## Electron affinity and band gap of films that contain germanium

All electron affinity and band gap values in the following table come from optB88-vdW calculations in VASP 6.6.1. The table covers 9 films that contain germanium. I took crystal structures that had already been relaxed with PBE.

| crystal | crystal structure | film | electron affinity (eV) | band gap (eV) |
|---|---|---|---|---|
| Ge3C(11-20) | P3m1 | 7.3 Å | 4.500 | 0.19 |
| BeGeAs2(11-20) | R3m | 9.7 Å | 5.056 | 0.22 |
| Si2GeC(100) | Pmn2_1 | 10.0 Å | 4.663 | 0.39 |
| Si3Ge(100) | P2/m | 19.2 Å, H-capped | 4.089 | 0.80 |
| Ge2TeS(010) | Cm | 6.0 Å | 4.433 | 0.82 |
| GeSnTeSe(11-20) | R3m | 4.2 Å | 4.113 | 0.99 |
| GeSnSe2(11-20) | R3m | 4.1 Å | 3.993 | 1.06 |
| SiGe(110) | zinc blende | 9.9 Å, H-capped | 3.620 | 1.19 |
| Si5Ge(11-20) | P3m1 | 7.8 Å, H-capped | 3.647 | 1.32 |

The largest band gap in the table belongs to Si5Ge(11-20) (1.32 eV), the smallest to Ge3C(11-20) (0.19 eV). As a rule, where the electron affinity is larger, the band gap is smaller. There are exceptions, such as BeGeAs2(11-20) and Ge3C(11-20): BeGeAs2(11-20) has the larger electron affinity (5.056 eV against 4.500 eV), yet its band gap is larger (0.22 eV against 0.19 eV).